This entry collects 16 crystals with the rock-salt structure. For each one I list the lattice parameter a and Fermi velocity, calculated in SIESTA at the PBE level.

```
crystal,a (Å),mean Fermi velocity (×10⁵ m/s)
AuS,5.26,9.686
CdAs,5.69,8.450
YSe,5.79,8.289
InSe,5.98,7.800
ScS,5.22,7.231
TiN,4.25,7.064
BeTe,5.32,6.820
ZrB,4.90,6.387
TiO,4.29,5.560
LiC,4.29,5.196
TiP,5.00,5.057
NiC,4.07,4.985
VN,4.13,4.275
TiAs,5.22,4.170
NiH,3.72,3.987
FeO,4.31,3.061
```

As a rough rule, a larger lattice parameter a comes with a higher Fermi velocity in these crystals. Compare TiAs and TiN. The lattice parameter a of TiAs is larger (5.22 Å against 4.25 Å), and still its Fermi velocity is lower (4.170 ×10⁵ m/s against 7.064 ×10⁵ m/s). There is one more case of this kind. Although the lattice parameter a of FeO (4.31 Å) is larger than that of NiC (4.07 Å), the Fermi velocity of FeO is lower, 3.061 ×10⁵ m/s compared with 4.985 ×10⁵ m/s for NiC.